### Calculated band gap, electron affinity and ionisation energy for films that contain oxygen

For 12 films that contain oxygen, band gap, electron affinity and ionisation energy were calculated with PBEsol using CP2K 2026.2. The results are given below. Structures used in these calculations had been relaxed with HSE06.

```
crystal          crystal structure    film  band gap (eV)  electron affinity (eV)  ionisation energy (eV)
Mg2V2O7(110)                  C2/m  15.1 Å          2.829                   4.723                     7.6
NbGaO4(001)                   P2/c  12.4 Å          2.653                   4.254                     6.9
TeO2(100)               P2_12_12_1   8.6 Å          2.528                   3.981                     6.5
Ca2Ge3O8(110)                 C2/m  10.3 Å          3.025                   3.661                     6.7
Sc6TeO12(10-11)                R-3  11.8 Å          2.967                   3.245                     6.2
Ba2Sn3O8(110)                 C2/m  11.4 Å          1.917                   2.988                     4.9
SrZnO2(010)                   Pnma   8.3 Å          1.543                   2.716                     4.3
MgGeO3(10-11)                  R-3   4.1 Å          2.851                   2.444                     5.3
Ba2Cu2O3(100)                 C2/m   6.5 Å          1.607                   1.762                     3.4
LaTaO4(110)                 Cmc2_1  11.4 Å          4.064                   1.654                     5.7
Sr3SiO(100)                   Pnma  10.6 Å          0.266                   1.432                     1.7
LaNbO4(110)                   C2/c  14.6 Å          4.013                   1.247                     5.3
```

In general, where the electron affinity is larger, the ionisation energy is higher too. Compare Ba2Sn3O8(110) (electron affinity 2.988 eV, ionisation energy 4.9 eV) with LaTaO4(110) (electron affinity 1.654 eV, ionisation energy 5.7 eV). Here the crystal with the larger electron affinity has the lower ionisation energy.